The density of states near the Fermi level and Fermi velocity of 10 crystals that contain mercury were calculated with WC in FLEUR MaX-R8.1 and are gathered in the table that follows. All structures were first relaxed with r2SCAN, and the properties were then calculated on those geometries. The mean atomic mass in the table is not a calculated result but follows directly from the chemical formula.

| crystal | structure | DOS within 0.2 eV of the Fermi level (states/eV per atom) | mean atomic mass (u) | mean Fermi velocity (×10⁵ m/s) |
|---|---|---|---|---|
| LaHg | CsCl type | 1.5 | 170 | 3.14 |
| TiHg | P4/nmm | 1.0 | 124 | 2.88 |
| HgPt3 | Cu3Au type | 1.0 | 196 | 3.79 |
| CaHg | CsCl type | 0.6 | 120 | 7.42 |
| NiHg2 | P4/mmm | 0.5 | 153 | 5.67 |
| Hg2TeS | P4/mmm | 0.5 | 140 | 6.59 |
| HgS | rock salt | 0.5 | 116 | 5.64 |
| NaHg | CsCl type | 0.4 | 112 | 10.60 |
| Hg2Pt | P4/mmm | 0.3 | 199 | 9.03 |
| HgPbSeS | P4/mmm | 0.3 | 130 | 5.83 |

No crystal here exceeds NaHg in Fermi velocity, and none falls below TiHg, whose value of 2.88 ×10⁵ m/s compares with 10.60 ×10⁵ m/s for NaHg. As a rule, though with exceptions, a crystal whose density of states near the Fermi level is higher has a lower Fermi velocity. Among the crystals that break the pattern are CaHg and NiHg2, where a higher density of states near the Fermi level for CaHg (0.6 states/eV per atom against 0.5 states/eV per atom) goes with a higher Fermi velocity (7.42 ×10⁵ m/s against 5.67 ×10⁵ m/s).